Listed here are energy above the bulk and mean nearest-neighbour distance for 8 single layers that contain chlorine. The values were obtained from calculations with MACE-MPA-0+D3(BJ) in MACE 0.3.16.

| crystal | energy above the bulk (J/m²) | mean nearest-neighbour distance (Å) |
|---|---|---|
| CdBiClO2 | 0.896 | 2.24 |
| BiClO | 0.410 | 2.58 |
| Ga4N3Cl3 | 0.331 | 1.96 |
| Ag4I2BrCl | 0.286 | 2.75 |
| MgCdCl4 | 0.205 | 2.55 |
| Li2ReCl6 | 0.195 | 2.42 |
| TiZnCl2O2 | 0.181 | 2.10 |
| HfCdCl6 | 0.177 | 2.49 |

CdBiClO2 shows the highest energy above the bulk of the table and HfCdCl6 the lowest. No clear relation between the energy above the bulk and the mean nearest-neighbour distance is seen in this table. The mean energy above the bulk is 0.496 J/m² for the 3 crystals that contain oxygen and 0.239 J/m² for all others.